## Table of minimum direct gap, ionisation energy and electron affinity for films that contain boron

Below are 9 films that contain boron. For each, the table gives minimum direct gap, ionisation energy and electron affinity as calculated with HSE06@PBE in GPAW. Geometries were not relaxed here. They were taken from a relaxation with r2SCAN.

\begin{tabular}{lrrrrr}
\hline
crystal & crystal structure & film & minimum direct gap (eV) & ionisation energy (eV) & electron affinity (eV) \\
\hline
AlB2N3(010) & Cc & 12.1 Å & 3.866 & 6.162 & 2.4 \\
AlBN2(11-20) & R3m & 8.5 Å & 3.886 & 5.959 & 2.1 \\
TlBS3(010) & P2\_1/c & 17.6 Å & 2.959 & 5.339 & 2.6 \\
Al2GaB3N6(10-10) & P31m & 8.6 Å & 3.909 & 6.026 & 2.1 \\
BP(10-10) & wurtzite & 8.3 Å & 2.615 & 5.561 & 4.1 \\
ZrBN2Cl(100) & I-4m2 & 7.8 Å & 3.977 & 7.209 & 3.3 \\
BAs(110) & zinc blende & 16.9 Å & 2.294 & 5.428 & 4.4 \\
GaBP2(11-20) & R3m & 7.1 Å & 1.844 & 5.783 & 4.3 \\
Al2In2BP5(010) & Cm & 7.7 Å & 2.058 & 5.862 & 3.9 \\
\hline
\end{tabular}

A higher ionisation energy mostly goes with a larger minimum direct gap in this table. GaBP2(11-20) goes against this: its ionisation energy is higher than that of TlBS3(010) (5.783 eV against 5.339 eV), yet its minimum direct gap is smaller (1.844 eV against 2.959 eV). Mean ionisation energy: 6.339 eV for the 4 crystals that contain nitrogen, 5.595 eV for the rest.